In this example, the unnamed code and r2SCAN+D3(BJ)-ATM were used to calculate the effective electron mass, band gap and refractive index for 6 crystals of space group Pm, and the results are collected in the table below. As a preparation step, all crystal structures were relaxed with r2SCAN. The column with the mean atomic mass is worked out from the formula and is not an output of the calculations.

\begin{tabular}{lrrrr}
\hline
crystal & electron mass (mₑ) & mean atomic mass (u) & band gap (eV) & long-wavelength refractive index \\
\hline
SiGe4SnN8 & 0.270 & 39 & 2.4 & 2.2 \\
ZrTi3O8 & 1.687 & 30 & 3.4 & 1.9 \\
Si2Ge3SnN8 & 0.314 & 36 & 2.7 & 2.2 \\
Ca4Cl5F3 & 1.056 & 33 & 5.5 & 1.7 \\
Si3Ge2SnN8 & 0.358 & 33 & 3.1 & 2.1 \\
Ge5SnN8 & 0.227 & 42 & 2.1 & 2.2 \\
\hline
\end{tabular}

Next, compare refractive index and band gap. In this table, a higher refractive index usually goes along with a smaller band gap. Splitting the table into two groups helps. Those that contain silicon, 3 crystals in all, average 2.2 in refractive index, compared with 1.9 for the rest.